### Calculated distance to the site's neighbours and change in volume per atom of point defects in crystals that contain oxygen

This table records the distance to the site's neighbours and change in volume per atom calculated for 10 point defects in crystals that contain oxygen. The unnamed code was used with PBEsol throughout.

```
crystal     crystal structure                      defect  mean distance to neighbours (Å)  change in volume (%)
LiO                  P6_3/mmc                      25% As                           1.7348                 28.94
BeO                  P4_2/mnm  Se-doped, cell of 32 atoms                           2.0303                  7.40
Ca2Ta2O7                Fd-3m   P-doped, cell of 44 atoms                           2.3640                  3.03
Ba3TiTa2O9              P-3m1  Cl-doped, cell of 45 atoms                           2.3853                  2.58
Sc2GaInO6                  R3  Cd-doped, cell of 40 atoms                           2.2245                  2.35
La5YO9                     Cm   F-doped, cell of 30 atoms                           2.4920                  1.21
TiSi3O8                  P2/m  Nb-doped, cell of 48 atoms                           1.9679                  0.85
SrCuO2                 P4/mmm  Ga-doped, cell of 32 atoms                           1.9224                  0.76
Zn3GaInO6                 R3m  Cd-doped, cell of 44 atoms                           2.2525                  0.22
CuMoO4                    P-1   F-doped, cell of 24 atoms                           2.0210                 −1.36
```

The distance to the site's neighbours and the change in volume per atom appeared unrelated across the table. Of the crystals in the table, F-doped La5YO9 had the largest distance to the site's neighbours, at 2.4920 Å, and LiO with 25% As the smallest, at 1.7348 Å.